Calculated with PBE in CP2K: net spin moments per atom of 11 crystals that contain chromium. These calculations used structures already relaxed with PBEsol. Unlike the other columns, the mean atomic mass needs no calculation. The formula fixes it.

| crystal | structure | mean atomic mass (u) | net moment per atom (μB) |
|---|---|---|---|
| KCr3O8 | C2/m | 27 | 0.25 |
| CrO2 | fluorite | 28 | 0.67 |
| Ti2CrN3 | Immm | 32 | 0.33 |
| Ti2CrN3 | C2/c | 32 | 0.32 |
| TiNbCrN3 | P3m1 | 39 | 0.40 |
| MnCr3Si4 | R3 | 40 | 0.49 |
| HfTi2CrN4 | Pmmm | 48 | 0.24 |
| CrWN2 | P-6m2 | 66 | 0.36 |
| CrInFeCu | P4mm | 72 | 0.00 |
| BaCrSb2 | I4/mmm | 108 | 0.00 |
| CrPtSb2 | P-3m1 | 123 | 0.86 |

No clear link between mean atomic mass and net spin moment per atom appears here.